The following table contains calculated values of the band gaps for 9 crystals that contain phosphorus. The calculations were carried out in VASP with AM05. All calculations were performed on structures previously relaxed with PBE. The mean atomic mass in the table is not a result of the calculations but follows from the formula.

| crystal | mean atomic mass (u) | band gap (eV) |
|---|---|---|
| RbPH2O4 (P2_1/m) | 23 | 5.11 |
| HfMnP (P4/nmm) | 88 | 0.00 |
| AlB5P6 (Cm) | 22 | 0.89 |
| CsPH2O4 (P2_1/m) | 29 | 5.18 |
| AlIn6BP6N2 (Imm2) | 59 | 0.00 |
| Al3As2P (P3m1) | 44 | 1.35 |
| Ba2TaPO6 (P4/mmm) | 58 | 0.00 |
| TaNb3P4 (Pm) | 73 | 0.00 |
| AlIn5P6 (Cm) | 66 | 0.82 |

The mean band gap is 3.43 eV among the 3 crystals that contain oxygen and 0.51 eV among those that do not. As a rule, the crystals with the larger band gap are those with the lower mean atomic mass. An exception is found in CsPH2O4 and AlB5P6: CsPH2O4 has the larger band gap of the two (5.18 eV against 0.89 eV), yet its mean atomic mass is higher than that of AlB5P6 (29 u against 22 u).